**Computed bulk modulus, elastic constant C11 and elastic constant C13 for crystals that contain niobium**

The bulk modulus, elastic constant C11 and elastic constant C13 of 16 crystals that contain niobium are listed in the table below. All values were calculated at the PET-OMat-S level with UPET.

```
crystal     structure  bulk modulus (GPa)  C11 (GPa)  C13 (GPa)
KNaNbSe2         P3m1                23.8      47.15         12
NaNbO2       P6_3/mmc               137.1     343.31         24
Nb3Mn3Al2         R3m               132.8     216.71         88
Nb2Cr2C3       I4/mmm               225.0     432.62         93
Nb2Cu3Ag         R-3m               148.5     211.46        111
Hf2TaNbCN3       P4mm               267.5     441.57        118
ZrTiNbN3         I4mm               247.1     438.73        125
Nb8AlNi2Si       P422               176.1     262.14        129
Ti2Nb3N5       I4/mmm               281.0     466.11        139
Nb2AgRu3         R-3m               214.2     336.23        139
Ti3NbN4        I4/mmm               276.0     543.57        140
TaNbCrMoC2       P3m1               228.3     414.30        148
TaNbWC3          I4mm               309.2     544.64        155
Zr2TaNbN4       P-6m2               280.8     506.35        161
HfNb2CN2        P-3m1               232.8     391.29        174
NbW3CN3          P3m1               343.9     604.14        209
```

The bulk modulus ranges from 23.8 GPa for KNaNbSe2 to 343.9 GPa for NbW3CN3. In most cases, the elastic constant C11 is higher where the bulk modulus is higher. A deviation is observed for Nb8AlNi2Si compared with NaNbO2. Its bulk modulus is higher (176.1 GPa against 137.1 GPa), but its elastic constant C11 (262.14 GPa) is lower than that of NaNbO2 (343.31 GPa). An additional counterexample is provided by Ti2Nb3N5 relative to Ti3NbN4. The higher bulk modulus is found for Ti2Nb3N5 (281.0 GPa, as opposed to 276.0 GPa), while the elastic constant C11 of Ti2Nb3N5, at 466.11 GPa, is lower than that of Ti3NbN4 at 543.57 GPa.